## Calculated band gaps of crystals of two elements

For 15 crystals of two elements we collect here the band gaps, obtained from calculations with r2SCAN in VASP 6.6.1. Before these calculations, all structures were relaxed with r2SCAN+D3(BJ). The mean atomic mass is not a result of the calculations. It follows directly from the chemical formula.

| crystal | structure | band gap (eV) | mean atomic mass (u) |
|---|---|---|---|
| CO2 | rutile | 7.27 | 14.67 |
| CdCl2 | R-3m | 4.11 | 61.10 |
| GeBr4 | P2_1/c | 3.38 | 78.45 |
| SnS2 | I-42d | 2.24 | 60.94 |
| WS2 | R3m | 1.16 | 82.65 |
| WSe2 | R3m | 1.15 | 113.93 |
| Bi2S3 | Pnnm | 0.86 | 102.83 |
| BiBr | C2/m | 0.83 | 144.44 |
| GeP | C2/m | 0.69 | 51.80 |
| NiS2 | P6_3mc | 0.00 | 40.94 |
| NbS2 | CdI2 type | 0.00 | 52.34 |
| TiSe2 | R-3m | 0.00 | 68.60 |
| GeS2 | Pa-3 | 0.00 | 45.58 |
| CuS | P6_3/mmc | 0.00 | 47.80 |
| TiTe2 | CdI2 type | 0.00 | 101.02 |

Knowing the mean atomic mass of a crystal here tells us little about its band gap, since the two do not appear to be related in any clear way.